# Calculated gap between filled and empty levels, distance to the site's neighbours and change in volume per atom for point defects in crystals that contain oxygen

Each row is one of 13 point defects in crystals that contain oxygen. The columns give the gap between filled and empty levels, distance to the site's neighbours and change in volume per atom. These are calculated values, obtained with HSE06 in VASP.

```
crystal    crystal structure                      defect  gap between filled and empty levels (eV)  mean distance to neighbours (Å)  change in volume (%)
MgO                rock salt  Ca-doped, cell of 54 atoms                                      6.43                           2.2194                 1.965
YVO4                I4_1/amd                    16.7% Ta                                      4.69                           1.8345                 1.841
HfO2                P4_2/nmc  Ce-doped, cell of 24 atoms                                      3.98                           2.2377                 2.708
ZrO2                P4_2/nmc  Mo-doped, cell of 24 atoms                                      3.47                           1.9781                −2.052
BaTiO3                  P4mm                      25% Sr                                      3.36                           2.8017                −1.871
CuScO2              P6_3/mmc   S-doped, cell of 32 atoms                                      3.28                           2.1090                 1.829
GeO2                  P3_121                    16.7% Se                                      3.24                           2.3063                20.520
TiO2                I4_1/amd                      25% Pd                                      2.72                           1.9736                 0.811
Bi2SeO2               I4/mmm                      20% Te                                      0.96                           3.5781                 2.071
Bi2TeO2               I4/mmm                      25% Sb                                      0.49                           2.1297                −0.558
AlAgO2              P6_3/mmc  Pb-doped, cell of 32 atoms                                      0.00                           2.1498                 6.757
Ba5Ta4O15              P-3m1  As-doped, cell of 24 atoms                                      0.00                           2.6008                10.152
ZnO              zinc blende                     6.25% H                                      0.00                           2.0668                 0.941
```

In this table, the gap between filled and empty levels says little about the change in volume per atom. Compare S-doped CuScO2 (gap between filled and empty levels 3.28 eV, change in volume per atom 1.829 %) with GeO2 with 16.7% Se (gap between filled and empty levels 3.24 eV, change in volume per atom 20.520 %). The gap between filled and empty levels is close, the change in volume per atom is clearly different.